# Table of minimum optical phonon frequency, band gap and density for crystals of space group P-4m2

Here are 10 crystals of space group P-4m2. For each one we give the minimum optical phonon frequency, band gap and density, calculated with AM05 in SIESTA.

| crystal | min. optical phonon at Γ (cm⁻¹) | band gap (eV) | density (g/cm³) |
|---|---|---|---|
| Ga2BiAs | 46.7 | 0.000 | 6.3 |
| NaAgHgTe2 | 26.8 | 0.000 | 6.6 |
| In2SbP | 49.3 | 0.000 | 5.2 |
| YGaP2 | 61.1 | 0.152 | 3.6 |
| Rb3K3Ag2O2 | 36.9 | 0.164 | 3.2 |
| Ga2SbP | 68.7 | 0.169 | 4.9 |
| In4AsP3 | 51.3 | 0.378 | 4.9 |
| Al2SbP | 95.2 | 0.621 | 3.4 |
| Al4AsP3 | 93.8 | 1.316 | 2.7 |
| CdZnS2 | 62.8 | 1.598 | 4.5 |

The minimum optical phonon frequency spans a range from 26.8 cm⁻¹ for NaAgHgTe2 to 95.2 cm⁻¹ for Al2SbP. Compare the band gap with the minimum optical phonon frequency. On the whole, a larger band gap comes with a higher minimum optical phonon frequency. Rb3K3Ag2O2 and In2SbP break the pattern. Rb3K3Ag2O2 has the larger band gap, at 0.164 eV against 0.000 eV. Its minimum optical phonon frequency, 36.9 cm⁻¹, is lower than the 49.3 cm⁻¹ of In2SbP. Also look at CdZnS2 and Al2SbP. With 1.598 eV, CdZnS2 has a larger band gap than Al2SbP, which has 0.621 eV. The minimum optical phonon frequency does not follow. It is 62.8 cm⁻¹ for CdZnS2 and 95.2 cm⁻¹ for Al2SbP. So the minimum optical phonon frequency of CdZnS2 is lower.